## Change in volume per atom and distance to the site's neighbours of point defects in crystals that contain oxygen

For 10 point defects in crystals that contain oxygen, change in volume per atom and distance to the site's neighbours were calculated with PET-OMat-S, using UPET 0.3.1. The table gives the results.

| crystal | crystal structure | defect | change in volume (%) | mean distance to neighbours (Å) |
|---|---|---|---|---|
| CaFeP2O7 | P-1 | As-doped, cell of 44 atoms | 1.7 | 1.720 |
| MgZnO2 | Pmmn | 25% Na | 2.2 | 2.275 |
| Ti2O | CdI2 type | 12.5% V | 0.0 | 2.151 |
| HfSiO4 | I4_1/amd | W-doped, cell of 48 atoms | 2.4 | 1.874 |
| Ta3SbO10 | Pm | 10% N | 0.5 | 2.050 |
| ZrHfSi2O8 | P-4m2 | 12.5% N | 1.0 | 1.894 |
| YAlGaInO6 | R3 | Sn-doped, cell of 40 atoms | 0.4 | 2.177 |
| MgZnCdO3 | P3m1 | Fe-doped, cell of 24 atoms | 0.4 | 2.200 |
| KIO3 | P1 | 12.5% Si | -1.1 | 1.590 |
| YTaO4 | P2/c | Hf-doped, cell of 24 atoms | 0.8 | 2.112 |

The change in volume per atom ranges from -1.1 % for KIO3 with 12.5% Si to 2.4 % for W-doped HfSiO4. Across these crystals, distance to the site's neighbours does not follow change in volume per atom in any clear way.